### Band gap and net spin moment per atom of crystals that contain tellurium

For 6 crystals that contain tellurium I have computed the band gap and net spin moment per atom with PBEsol, using CP2K 2026.2. The results are collected in the table below. The atomic positions and cell shapes are those obtained by an earlier relaxation with r2SCAN. I have included the mean atomic mass for reference. It is taken from the formula, not computed.

\begin{tabular}{lrrrr}
\hline
crystal & structure & band gap (eV) & net moment per atom (μB) & mean atomic mass (u) \\
\hline
V4GaTe8 & F-43m & 0.000 & 0.52 & 100 \\
Mn4GeTe5 & R-3m & 0.000 & 1.95 & 93 \\
CrTe & NiAs type & 0.000 & 1.98 & 90 \\
CuPb2TeO6 & I4/m & 0.886 & 0.10 & 70 \\
Sr2CuTeO6 & I4/m & 0.834 & 0.10 & 46 \\
VTeO4 & P2\_1/c & 0.307 & 0.17 & 40 \\
\hline
\end{tabular}

I have separated the 3 crystals that contain oxygen from the rest. Their mean band gap is 0.676 eV, against 0.000 eV for the others. I find that net spin moment per atom and band gap tend to move in opposite directions: where the net spin moment per atom is larger, the band gap is usually smaller.